Calculated defect formation energy, density of states near the Fermi level and maximum shift of a host atom of point defects in crystals that contain barium

In a series of VASP calculations with PBEsol, the defect formation energy, density of states near the Fermi level and maximum shift of a host atom were determined for 16 point defects in crystals that contain barium, and the table summarizes the outcome.

```
crystal     crystal structure                                               defect  defect formation energy (eV)  DOS within 0.4 eV of the Fermi level (states/eV per atom)  max. shift of a host atom (Å)
Ba2TiTaO6              P4/mmm  O vacancy (next to 1 Ta and 1 Ti), cell of 29 atoms                           6.5                                                       0.29                          0.039
Ba2TiMoO6              P4/mmm  O vacancy (next to 1 Mo and 1 Ti), cell of 29 atoms                           5.5                                                       0.29                          0.129
BaRu2P2                I4/mmm                          P vacancy, cell of 24 atoms                           5.0                                                       0.55                          0.040
BaNb2PbO6               Fm-3m                  Pb-on-Nb antisite, cell of 30 atoms                           4.3                                                       0.21                          0.886
BaPtP                   P2_13                          P vacancy, cell of 23 atoms                           3.0                                                       0.41                          0.364
BaIn4                  I4/mmm                    In interstitial, cell of 26 atoms                           2.8                                                       0.36                          1.115
BaCoO3               P6_3/mmc                          O vacancy, cell of 29 atoms                           2.3                                                       0.47                          0.149
BaPtAs                  P2_13                  As-on-Pt antisite, cell of 24 atoms                           1.3                                                       0.47                          0.172
Ba2IrO4                I4/mmm                         Ir vacancy, cell of 34 atoms                           0.6                                                       0.56                          0.344
BaSn3                P6_3/mmc                         Sn vacancy, cell of 23 atoms                           0.6                                                       0.44                          0.130
Rb2K3Ba3                 Pmma          Rb vacancy (14-fold site), cell of 31 atoms                           0.4                                                       1.22                          0.641
Ba2AuPtAs2              P-6m2                  Au-on-Pt antisite, cell of 24 atoms                           0.0                                                       0.27                          0.074
BaAlAgH6                F-43m                         Ag vacancy, cell of 35 atoms                           0.0                                                       0.10                          0.152
BaRh2AsP                 I4mm                   P-on-As antisite, cell of 25 atoms                          -0.4                                                       0.61                          0.058
Ba3Sr                P6_3/mmc                     H interstitial, cell of 25 atoms                          -0.7                                                       1.56                          0.137
BaPd2             cubic Laves                     O interstitial, cell of 25 atoms                          -0.8                                                       0.36                          0.348
```

Within the table, the In interstitial in BaIn4 has the largest maximum shift of a host atom, at 1.115 Å, while the O vacancy in Ba2TiTaO6 has the smallest, at 0.039 Å. The values of maximum shift of a host atom give no useful indication of the defect formation energy within this set of crystals. For the O vacancy in Ba2TiMoO6 the maximum shift of a host atom is 0.129 Å and for the Sn vacancy in BaSn3 it is 0.130 Å, so the two hardly differ, yet the defect formation energy amounts to 5.5 eV in the first case and 0.6 eV in the second. The defect energies are for neutral defects, with atoms exchanged against the pure elements.